Below, 6 crystals of space group R-3m that contain cadmium are listed together with their elastic constant C13 and lattice parameter a. All values were computed in SIESTA with PBEsol.

```
crystal     C13 (GPa)   a (Å)
CdCN2           82.40  3.5327
CdSnF4          80.90  3.9748
CdGeN2          71.60  3.6239
CaLi4CdSi2      18.98  4.5250
Li6ZnCd         14.77  4.5004
CaLi4CdSn2      13.79  4.7738
```

Lattice parameter a and elastic constant C13 are negatively correlated in this set: crystals whose lattice parameter a is larger mostly have a lower elastic constant C13. One exception concerns CdSnF4 and CdGeN2. The lattice parameter a is larger for CdSnF4 (3.9748 Å) than for CdGeN2 (3.6239 Å), whereas the elastic constant C13 is higher for CdSnF4 (80.90 GPa) than for CdGeN2 (71.60 GPa).